Calculated density and volume per atom for crystals of space group I4/mmm

This entry covers 10 crystals of space group I4/mmm. Their density and volume per atom come from PBE calculations run in the unnamed code. Keep in mind that the mean atomic mass comes straight from the formula, not from the calculations.

```
crystal   density (g/cm³)  volume per atom (Å³)  mean atomic mass (u)
SiC                   4.0                   8.3                    20
CuH2                  4.0                   9.0                    22
GaO4                  4.1                  10.9                    27
TeSe3                 4.7                  32.3                    91
Y3S                   4.7                  26.2                    75
InTe4                 4.8                  42.8                   125
Cd3TeSe2              5.3                  32.4                   104
La2AlN2               6.1                  18.2                    67
GaCd2                 7.3                  22.3                    98
Ta                   16.6                  18.1                   181
```

A higher mean atomic mass tends to come with a higher density in this table. TeSe3 and La2AlN2 go against this: TeSe3 has a mean atomic mass of 91 u and La2AlN2 one of 67 u, but the density is 4.7 g/cm³ for TeSe3 and 6.1 g/cm³ for La2AlN2, so that of TeSe3 is lower. The lower density of TeSe3 comes from the room its atoms take up, 32.3 Å³ per atom against 18.2 Å³ for La2AlN2. This outweighs their greater mass, since density is mean atomic mass divided by volume per atom. The same break in the trend shows up for InTe4 and GaCd2. Although InTe4 has the higher mean atomic mass of the two (125 u versus 98 u), its density (4.8 g/cm³) is lower than that of GaCd2 (7.3 g/cm³). The atoms in InTe4 are spread over more space than those in GaCd2, with 42.8 Å³ per atom against 22.3 Å³. That is why InTe4 ends up less dense despite its heavier atoms, since density is mean atomic mass over volume per atom.